### Calculated net spin moment per atom and degree of spin polarisation near the Fermi level for crystals of space group Pmma that contain iron

This data set lists the net spin moment per atom and degree of spin polarisation near the Fermi level of 6 crystals of space group Pmma that contain iron, all calculated with PBEsol in VASP.

| crystal | net moment per atom (μB) | degree of spin polarisation (%) |
|---|---|---|
| Fe3Co | 2.3 | 7.7 |
| MnFe3 | 1.8 | 46.8 |
| Fe2CoNi | 1.8 | 28.8 |
| FeCoNi2 | 1.4 | 53.1 |
| FeNi2Pt | 1.2 | 56.6 |
| FeNi2Au | 1.1 | 66.5 |

The largest net spin moment per atom in the table belongs to Fe3Co, at 2.3 μB. The smallest belongs to FeNi2Au, at 1.1 μB. Looking at the degree of spin polarisation near the Fermi level and the net spin moment per atom side by side, one tends to fall as the other rises. If the table is split into the 3 crystals that contain cobalt and the rest, the mean net spin moment per atom is 1.8 μB for the first group and 1.4 μB for the second.